Below are the band gap and volume per atom of 10 crystals of three elements. These were computed, not measured. We used r2SCAN+rVV10 as run in VASP. The mean atomic mass was not a result of the calculations. It followed from the formula.

| crystal | band gap (eV) | volume per atom (Å³) | mean atomic mass (u) |
|---|---|---|---|
| Mg2BiBr (R3m) | 0.0 | 33.030 | 84 |
| TiVSi4 (F222) | 0.0 | 13.157 | 35 |
| BaZrN2 (P4/nmm) | 1.4 | 18.103 | 64 |
| MgCdTe2 (P-4m2) | 2.0 | 34.027 | 98 |
| SiGe3O8 (Immm) | 3.1 | 8.968 | 31 |
| TiCoAs (half-Heusler) | 1.5 | 14.306 | 61 |
| Ge5Se3S2 (C2/m) | 0.0 | 20.916 | 66 |
| MgBeC4 (Cmmm) | 2.3 | 11.165 | 14 |
| GaInSe2 (P6_3mc) | 0.9 | 27.021 | 86 |
| AlBAs2 (Amm2) | 0.0 | 18.239 | 47 |

MgCdTe2 had the largest volume per atom in the table, 34.027 Å³. SiGe3O8 had the smallest, 8.968 Å³. Mean atomic mass and volume per atom tended to rise together. A higher mean atomic mass usually came with a larger volume per atom. BaZrN2 went against this. Its mean atomic mass was higher than that of AlBAs2 (64 u against 47 u). Yet its volume per atom was smaller: 18.103 Å³ against 18.239 Å³. The mean volume per atom was 26.074 Å³ for the 3 crystals that contain magnesium. It was 17.244 Å³ for all other crystals.